**On the Young's modulus and volume per atom of crystals of space group P4/mmm**

Collected below are the Young's modulus and volume per atom of 8 crystals of space group P4/mmm, obtained from PET-MAD-S 1.6 calculations carried out with UPET 0.3.1.

| crystal | Young's modulus (GPa) | volume per atom (Å³) |
|---|---|---|
| TaVCN | 338.52 | 10.0 |
| Ba2TaInO6 | 217.35 | 14.4 |
| NaSc2AgSe4 | 113.57 | 21.5 |
| GaAlAs2 | 107.03 | 18.6 |
| Cd3PtTeSe3 | 73.28 | 22.8 |
| Rb2NaBiF6 | 48.61 | 18.8 |
| LaPd2Sn | 45.46 | 21.4 |
| Cs2LiGaI6 | 21.29 | 39.9 |

The table shows a general tendency for the volume per atom to decrease with increasing Young's modulus, even if individual crystals depart from it. The tendency is not without exceptions. Thus NaSc2AgSe4 has a higher Young's modulus than Rb2NaBiF6 (113.57 GPa against 48.61 GPa), yet its volume per atom is larger: 21.5 Å³ compared with 18.8 Å³. Of the crystals listed, Cs2LiGaI6 has the largest volume per atom, at 39.9 Å³, and TaVCN the smallest, at 10.0 Å³.